Results for crystals of space group Cmcm: density and volume per atom

For 17 crystals of space group Cmcm I calculated the density and volume per atom with PBE, using VASP 6.6.1, and the following table sets out the results. One column differs from the others: the mean atomic mass is given by the formula, not by the calculations.

| crystal | mean atomic mass (u) | density (g/cm³) | volume per atom (Å³) |
|---|---|---|---|
| AlH3 | 7.50 | 1.2 | 9.98 |
| Na3HfF8 | 33.29 | 3.4 | 16.06 |
| MgZr2O5 | 35.84 | 4.3 | 13.74 |
| VInO4 | 38.29 | 4.5 | 14.19 |
| SrMg2 | 45.41 | 2.3 | 32.16 |
| Al6Re | 49.73 | 5.0 | 16.38 |
| Si3Sn | 50.74 | 3.5 | 23.77 |
| Y3TaO7 | 50.88 | 6.3 | 13.42 |
| Al2GaAs3 | 58.08 | 4.2 | 22.93 |
| TaAgO3 | 67.36 | 6.3 | 17.76 |
| KZrAuS3 | 70.58 | 5.0 | 23.64 |
| Ca4BiSbO | 72.44 | 4.5 | 26.48 |
| SrBiClO2 | 72.81 | 5.8 | 20.94 |
| CaSn | 79.39 | 4.3 | 30.76 |
| Al2GaSb3 | 81.49 | 4.7 | 29.03 |
| InCd2O | 88.91 | 7.4 | 20.02 |
| Au2PbP2 | 132.62 | 10.2 | 21.64 |

On the whole, crystals with a higher mean atomic mass also have a higher density, though the rule is not strict. I would point to CaSn and Y3TaO7 as a case that goes against this. Although CaSn has the higher mean atomic mass (79.39 u, compared with 50.88 u), its density (4.3 g/cm³) is lower than that of Y3TaO7 (6.3 g/cm³). The heavier atoms of CaSn would suggest a higher density, but they occupy more room (30.76 Å³ per atom against 13.42 Å³ for Y3TaO7). That is what makes CaSn the less dense of the two. The density ranges from 1.2 g/cm³ for AlH3 up to 10.2 g/cm³ for Au2PbP2.